## Table of electron affinity and band gap for films with (010) faces that contain arsenic

Calculations with LDA in GPAW yield the electron affinity and band gap of 8 films with (010) faces that contain arsenic, which the table collects.

```
crystal	crystal structure	film	electron affinity (eV)	band gap (eV)
AlGa2In2As5(010)	Cm	6.1 Å	5.0	0.214
Ga2InAs3(010)	Imm2	12.2 Å	4.4	0.637
Al2In2As3P(010)	Cm	10.2 Å	4.5	0.807
Ga3AsP2(010)	Imm2	11.7 Å	4.5	0.845
AlIn3As4(010)	Cm	8.4 Å	4.2	1.051
GaAlAs2(010)	Cm	11.9 Å	4.1	1.280
GaAl3As4(010)	Cm	8.0 Å	4.1	1.567
Ga3AlAs4(010)	Cm	4.0 Å	4.0	1.785
```

Crystals with a larger band gap tend to have a smaller electron affinity, though not without exception. The tendency does not hold for Ga3AsP2(010) and Ga2InAs3(010). Although Ga3AsP2(010) has a larger band gap (0.845 eV, compared with 0.637 eV), its electron affinity is larger: 4.5 eV against 4.4 eV. No crystal here exceeds Ga3AlAs4(010) in band gap, and none falls below AlGa2In2As5(010).